Using GPAW 26.7.0 at the MS2 level, the density, minimum direct gap, volume per atom and effective electron mass were computed for 9 crystals that contain selenium, and the table below reports them.

```
crystal       structure  density (g/cm³)  minimum direct gap (eV)  volume per atom (Å³)  electron mass (mₑ)
Cd4TeSeS2            Cm              5.3                    0.782                  28.1                0.11
AlGaAg2Se4          I-4              5.3                    1.122                  24.6                0.13
ZnSe           wurtzite              5.3                    1.731                  22.6                0.12
MgCdSe2            P3m1              4.5                    1.803                  27.4                0.16
GeSnSe4             I-4              4.6                    1.913                  30.3                0.29
MgZnSe2            P3m1              4.2                    2.085                  24.4                0.16
RbAuSe             Cmcm              6.1                    2.317                  32.9                0.38
KLaSe2             R-3m              4.3                    2.882                  32.1                0.64
BeSe        zinc blende              4.3                    5.194                  17.0                0.35
```

Comparing the columns shows that a larger effective electron mass mostly accompanies a larger minimum direct gap, even if the pattern has exceptions. One exception is ZnSe compared with AlGaAg2Se4. Although the minimum direct gap of ZnSe is larger, at 1.731 eV against 1.122 eV, its effective electron mass of 0.12 mₑ is smaller than the 0.13 mₑ of AlGaAg2Se4. The largest effective electron mass in this set belongs to KLaSe2 (0.64 mₑ), and the smallest effective electron mass belongs to Cd4TeSeS2 (0.11 mₑ).